The following table gives mean nearest-neighbour distance and density for 10 crystals that contain tin, as calculated by MACE 0.3.16 at the MACE-MPA-0 level. The mean atomic mass is not a calculated result. It follows from the chemical formula.

```
crystal,structure,mean atomic mass (u),mean nearest-neighbour distance (Å),density (g/cm³)
Zr5Sn3,P6_3/mcm,102,2.925,7.297
Cu2Ag10Sn3Sb,Pm,105,2.901,9.311
TiPd2Sn,Heusler,95,2.802,9.299
LaFePtSn2,I-4m2,125,2.800,9.233
SiGe2Sn,P6_3mc,73,2.483,4.738
HfVSn2S8,C2/m,60,2.476,4.424
Ge3Sn7C2,P3m1,89,2.430,5.351
SrTiSnPbO6,P4_2/mmc,56,2.157,7.057
SnO2,Cc,50,1.962,3.617
SnCN2,P6_3/mmc,40,1.579,3.936
```

Mean atomic mass and density tend to rise together across the table. One exception: mean atomic mass is 73 u for SiGe2Sn and 56 u for SrTiSnPbO6, while density is 4.738 g/cm³ for SiGe2Sn and 7.057 g/cm³ for SrTiSnPbO6, so the density of SiGe2Sn is lower despite its higher mean atomic mass. SiGe2Sn is less dense than SrTiSnPbO6 even though its atoms are heavier. The reason is that they take up more room: 25.587 Å³ per atom against 13.115 Å³. The highest density in the table is that of Cu2Ag10Sn3Sb (9.311 g/cm³), the lowest that of SnO2 (3.617 g/cm³).